**Point defects in crystals that contain cobalt: maximum atomic spin moment, density of states near the Fermi level, change in volume per atom and distance to the site's neighbours**

These are calculated values, not measured ones: maximum atomic spin moment, density of states near the Fermi level, change in volume per atom and distance to the site's neighbours for 11 point defects in crystals that contain cobalt, computed with PBE using VASP 6.6.1.

```
crystal,crystal structure,defect,max. spin moment of an atom (μB),DOS within 0.4 eV of the Fermi level (states/eV per atom),change in volume (%),mean distance to neighbours (Å)
Al2CoRh,P4/mmm,25% Ni,0.46,0.4,0.560,2.5154
NbCo3,P4/mmm,"8.33% Pt, −2% biaxial strain in the (001) plane",0.60,0.9,2.389,2.6151
CoPtO2,R-3m,25% Cu,0.65,0.4,1.879,1.9980
Ti4Al7Co,Pmmm,7.14% Zn,0.97,0.7,-0.400,2.8096
Co3Cu,P-6m2,3.7% Ni,1.61,1.0,-0.220,2.4785
Co2Ni9Pt,P4/mmm,5.56% Cu,1.80,1.4,0.405,2.5101
Co,hcp,"6.25% Fe, −3% biaxial strain in the (0001) plane",2.50,1.0,0.616,2.4656
FeCo,R-3m,"Rh-doped, cell of 32 atoms",2.53,1.2,1.144,2.5539
Co3Ni2Cu,P-3m1,16.7% Fe,2.54,1.1,0.685,2.5118
Fe2CoNi,P4/mmm,12.5% Cu,2.75,1.1,0.299,2.6405
CoIr,P4/nmm,6.25% Mn,3.15,1.2,-0.431,2.7002
```

The extremes of the maximum atomic spin moment are CoIr with 6.25% Mn at 3.15 μB and Al2CoRh with 25% Ni at 0.46 μB. There is a tendency for the density of states near the Fermi level to be higher where the maximum atomic spin moment is larger. Compare Fe2CoNi with 12.5% Cu with Co2Ni9Pt with 5.56% Cu: at 2.75 μB against 1.80 μB, the maximum atomic spin moment of Fe2CoNi with 12.5% Cu is larger, while its density of states near the Fermi level of 1.1 states/eV per atom is lower than the 1.4 states/eV per atom of Co2Ni9Pt with 5.56% Cu.